## Results for crystals of three elements: minimum direct gap and mean nearest-neighbour distance

For 10 crystals of three elements I calculated the minimum direct gap and mean nearest-neighbour distance with PBE, using SIESTA 5.4.2, and the following table sets out the results.

| crystal | minimum direct gap (eV) | mean nearest-neighbour distance (Å) |
|---|---|---|
| MgZnO2 (P-4m2) | 1.958 | 2.000 |
| Y3Te3N (P-62m) | 0.513 | 2.591 |
| GeSn3O8 (I-42m) | 0.328 | 1.986 |
| Li4BrCl3 (C2/m) | 5.498 | 2.570 |
| LaH2F (P6/mmm) | 2.378 | 2.376 |
| KNbO3 (P4mm) | 2.329 | 2.112 |
| TaTl3Se4 (I-43m) | 2.270 | 2.758 |
| LaAuO2 (P6_3/mmc) | 2.849 | 2.142 |
| YIn4N5 (R-3m) | 0.251 | 2.385 |
| YNbO4 (C2/c) | 3.685 | 1.967 |

At one end of the range in minimum direct gap stands Li4BrCl3 with 5.498 eV, at the other YIn4N5 with 0.251 eV. If there is a connection between mean nearest-neighbour distance and minimum direct gap in these crystals, the table does not show it clearly. For Y3Te3N and Li4BrCl3 the mean nearest-neighbour distance is nearly the same, 2.591 Å and 2.570 Å, whereas the minimum direct gap is clearly different, 0.513 eV and 5.498 eV.